I calculated the mean nearest-neighbour distance, density and formation energy of 11 crystals that contain gallium with SevenNet-l3i5 in SevenNet and list the results in the table below.

| crystal | structure | mean nearest-neighbour distance (Å) | density (g/cm³) | formation energy (eV/atom) |
|---|---|---|---|---|
| GaIn2Sb3 | P-3m1 | 2.9518 | 6.7 | 0.011 |
| GaSbTe3 | Immm | 3.0713 | 6.3 | -0.100 |
| GaCuHg2S4 | Aem2 | 2.3815 | 6.0 | -0.349 |
| AlGa3As3P | Pm | 2.4327 | 4.5 | -0.409 |
| AlGaCo2 | P4/mmm | 2.4834 | 7.5 | -0.472 |
| AlGaAg2Se4 | Aem2 | 2.4542 | 5.0 | -0.493 |
| Nb3Ga3N8 | Pm | 1.9512 | 5.0 | -0.528 |
| ScAlGa2In2N6 | Cm | 1.9907 | 5.4 | -0.614 |
| Sc2AlGaIn2N6 | Cm | 2.0118 | 5.0 | -0.824 |
| GaInSnO5 | P2/m | 1.9760 | 6.0 | -1.686 |
| Sr2TaGaO6 | P4/mcc | 2.1226 | 6.8 | -2.735 |

At the upper end of the mean nearest-neighbour distance values lies GaSbTe3 with 3.0713 Å. At the lower end lies Nb3Ga3N8 with 1.9512 Å. In general, the mean nearest-neighbour distance is larger where the formation energy is higher, although the trend is not strict. Compare Nb3Ga3N8 and Sr2TaGaO6. The formation energy of Nb3Ga3N8 is higher (-0.528 eV/atom against -2.735 eV/atom), but its mean nearest-neighbour distance is smaller (1.9512 Å against 2.1226 Å), contrary to the tendency.